**Change in volume per atom and distance to the site's neighbours of point defects in crystals that contain zinc**

The table below gives the change in volume per atom and distance to the site's neighbours of 18 point defects in crystals that contain zinc, calculated with MACE-MPA-0 in MACE.

| crystal | crystal structure | defect | change in volume (%) | mean distance to neighbours (Å) |
|---|---|---|---|---|
| Zn3CdO4 | Pm | Ga-doped, cell of 32 atoms | 0.309 | 1.89 |
| MgZnO2 | Cmmm | Ga-doped, +1.6% biaxial strain in the (001) plane, cell of 32 atoms | 0.432 | 1.90 |
| HfZn2GeO6 | R3 | Nb-doped, cell of 40 atoms | 2.249 | 2.02 |
| YZnGaO4 | R3m | In-doped, cell of 28 atoms | 1.989 | 2.15 |
| Ba2ZnTeO6 | Fm-3m | Au-doped, cell of 40 atoms | 2.317 | 2.24 |
| MgZn3O4 | Pm-3m | Sb-doped, cell of 32 atoms | 4.713 | 2.31 |
| ZnAl2O4 | spinel | Se-doped, cell of 28 atoms | 5.421 | 2.33 |
| ZnCu2GeSe4 | I-42m | Ga-doped, cell of 32 atoms | −0.052 | 2.45 |
| ZnSiAs2 | I-42d | Ge-doped, cell of 32 atoms | 0.523 | 2.47 |
| ZnAg2SiS4 | Pc | In-doped, cell of 32 atoms | 1.525 | 2.55 |
| Zn2CdSe3 | P3m1 | Bi-doped, cell of 24 atoms | 2.462 | 2.64 |
| Zn6Te3SeS2 | P3m1 | 16.7% Ga | 3.869 | 2.64 |
| MgZn2Se3 | P3m1 | Cd-doped, cell of 24 atoms | 1.968 | 2.67 |
| ZnCu2GeTe4 | I-42m | Ga-doped, cell of 32 atoms | 0.507 | 2.72 |
| ZnNiSb | half-Heusler | Au-doped, cell of 24 atoms | 3.115 | 2.75 |
| TiZnGa2 | P4/mmm | Mg-doped, cell of 32 atoms | 1.008 | 2.82 |
| MgZnSe2 | I-42d | Sb-doped, cell of 32 atoms | 1.828 | 2.86 |
| ZnAu5Pt6 | P-6m2 | 20% Ag | −0.338 | 2.86 |

The change in volume per atom and the distance to the site's neighbours do not appear to be related in any consistent way here. In-doped YZnGaO4 and Cd-doped MgZn2Se3 have almost the same change in volume per atom (1.989 % and 1.968 %) but a clearly different distance to the site's neighbours (2.15 Å and 2.67 Å).